For each of 6 point defects in crystals that contain oxygen, the table gives maximum gap near the Fermi level and maximum atomic spin moment. Values are results of PBEsol calculations carried out with VASP 6.6.1.

```
crystal	crystal structure	defect	max. gap near the Fermi level (eV)	max. spin moment of an atom (μB)
NiO	R-3m	N-doped, cell of 28 atoms	0.27	1.25
Ga2O3	C2/m	Be-doped, cell of 40 atoms	2.31	0.16
Al2O3	R3m	P-doped, cell of 35 atoms	1.44	0.29
ZrHf3O8	I-42m	Bi-doped, cell of 24 atoms	3.19	0.17
MnMoO4	P2/c	Ga-doped, cell of 24 atoms	0.25	4.06
ScGaCu2O4	P-3m1	Ga vacancy, cell of 31 atoms	1.67	0.22
```

The largest maximum atomic spin moment in the table belongs to Ga-doped MnMoO4 (4.06 μB), the smallest to Be-doped Ga2O3 (0.16 μB). There is a tendency for the maximum gap near the Fermi level to be smaller in crystals whose maximum atomic spin moment is larger, with some exceptions. The tendency does not hold for Bi-doped ZrHf3O8 compared with Be-doped Ga2O3. With a larger maximum atomic spin moment (0.17 μB, against 0.16 μB for Be-doped Ga2O3), Bi-doped ZrHf3O8 has a larger maximum gap near the Fermi level, 3.19 eV against 2.31 eV.